Maximum shift of a host atom, maximum atomic spin moment and outward shift of the neighbours of point defects in crystals that contain iodine

Below are 10 point defects in crystals that contain iodine. Their maximum shift of a host atom, maximum atomic spin moment and outward shift of the neighbours were calculated using r2SCAN as implemented in VASP 6.6.1.

| crystal | crystal structure | defect | max. shift of a host atom (Å) | max. spin moment of an atom (μB) | mean outward shift of neighbours (Å) |
|---|---|---|---|---|---|
| K5ICl4 | R-3m | Cl vacancy (site 2 of 2), cell of 29 atoms | 0.036 | 0.01 | 0.03 |
| BaIF | P4/nmm | I vacancy, cell of 23 atoms | 0.116 | 0.01 | -0.02 |
| Sr2H3I | P-3m1 | H vacancy (12-fold site), cell of 23 atoms | 0.049 | 0.03 | -0.01 |
| CsK3IBr3 | Pm-3m | Cs vacancy, cell of 31 atoms | 0.066 | 0.10 | -0.03 |
| Mg2AlIN2 | I-4m2 | N vacancy, cell of 29 atoms | 0.213 | 0.10 | 0.07 |
| BiSI | Pnma | Bi vacancy, cell of 23 atoms | 2.281 | 0.18 | -0.99 |
| BaI2 | P-62m | Ba vacancy (site 1 of 2), cell of 26 atoms | 0.287 | 0.18 | 0.04 |
| K4ICl3 | Pm-3m | K vacancy (next to 4 Cl and 2 I), cell of 31 atoms | 1.632 | 0.29 | -0.35 |
| Cs2PtI6 | Fm-3m | I vacancy, cell of 35 atoms | 0.196 | 0.40 | 0.08 |
| MnSbSe2I | C2/m | Mn-on-Sb antisite, cell of 30 atoms | 0.222 | 4.46 | -0.08 |

Crystals with a larger maximum shift of a host atom tend to have a larger maximum atomic spin moment as well. Not every pair fits. The Bi vacancy in BiSI has a maximum shift of a host atom of 2.281 Å and the Mn-on-Sb antisite in MnSbSe2I one of 0.222 Å, yet the maximum atomic spin moment of the Bi vacancy in BiSI (0.18 μB) is smaller than that of the Mn-on-Sb antisite in MnSbSe2I (4.46 μB). The tendency also fails for the Ba vacancy in BaI2 and the I vacancy in Cs2PtI6, where the Ba vacancy in BaI2 has the larger maximum shift of a host atom, at 0.287 Å against 0.196 Å, while its maximum atomic spin moment of 0.18 μB is smaller than the 0.40 μB of the I vacancy in Cs2PtI6.